The table below lists the density, volume per atom and Fermi velocity I have calculated so far for 19 crystals of two elements, using WC in ABINIT. The mean atomic mass in the table is not a calculated result. It follows directly from the formula of each crystal.

| crystal | mean atomic mass (u) | density (g/cm³) | volume per atom (Å³) | mean Fermi velocity (×10⁵ m/s) |
|---|---|---|---|---|
| HgPd (P4/mmm) | 153.50 | 14.857 | 17.2 | 9.672 |
| YTl (CsCl type) | 146.64 | 9.337 | 26.1 | 3.677 |
| YHg (CsCl type) | 144.75 | 9.740 | 24.7 | 3.628 |
| TaGe (zinc blende) | 126.79 | 8.693 | 24.2 | 3.895 |
| YSe (rock salt) | 83.94 | 6.037 | 23.1 | 8.543 |
| WSi2 (P6/mmm) | 80.00 | 9.581 | 13.9 | 8.275 |
| TiMo (R-3m) | 71.91 | 7.546 | 15.8 | 4.142 |
| MgIn (P4/mmm) | 69.56 | 5.110 | 22.6 | 12.810 |
| Al3W (I4/mmm) | 66.20 | 7.342 | 15.0 | 3.644 |
| NbP (rock salt) | 61.94 | 6.453 | 15.9 | 6.694 |
| NbP (P6_3/mmc) | 61.94 | 5.413 | 19.0 | 4.306 |
| NbP (zinc blende) | 61.94 | 4.847 | 21.2 | 2.922 |
| YS (rock salt) | 60.48 | 4.923 | 20.4 | 8.968 |
| PdH (rock salt) | 53.71 | 10.497 | 8.5 | 7.700 |
| NbC (rock salt) | 52.46 | 7.879 | 11.1 | 8.131 |
| YSi2 (P6/mmm) | 48.36 | 4.301 | 18.7 | 6.778 |
| TiAl (P4/mmm) | 37.42 | 3.921 | 15.9 | 3.667 |
| YB2 (P6/mmm) | 36.84 | 5.160 | 11.9 | 6.011 |
| MgAl (R-3m) | 25.64 | 2.211 | 19.3 | 11.802 |

Knowing the mean atomic mass of a crystal here tells me little about its Fermi velocity.